**Minimum direct gap, formation energy and lattice parameter a of crystals of space group R3c**

For 8 crystals of space group R3c we calculated the minimum direct gap, formation energy and lattice parameter a with HSE06, using VASP, and the results are collected in the table below.

```
crystal,minimum direct gap (eV),formation energy (eV/atom),a (Å)
LiTaSe3,1.5,-0.878,6.5682
LiTaS3,1.7,-1.039,6.2632
AlBiO3,4.2,-2.134,5.3648
AlInO3,4.2,-2.370,5.1338
AlGaO3,6.0,-2.573,4.8728
LiNbO3,5.2,-2.720,5.1302
LiTaO3,5.3,-2.833,5.1400
ScAlO3,6.8,-3.435,5.0671
```

The lattice parameter a is largest for LiTaSe3 (6.5682 Å) and smallest for AlGaO3 (4.8728 Å). The lattice parameter a tends to run against the minimum direct gap, being smaller for most crystals whose minimum direct gap is larger. A counterexample is LiTaO3, whose minimum direct gap (5.3 eV) is larger than that of AlInO3 (4.2 eV) but whose lattice parameter a (5.1400 Å) is larger than the value for AlInO3 (5.1338 Å). Along LiTaO3 5.1400 Å, LiTaS3 6.2632 Å, LiTaSe3 6.5682 Å, with only one element changing down its group, the lattice parameter a goes up each time. Taken as a group, the 3 crystals that contain tantalum average 5.9905 Å in lattice parameter a, against 5.1137 Å for all other entries.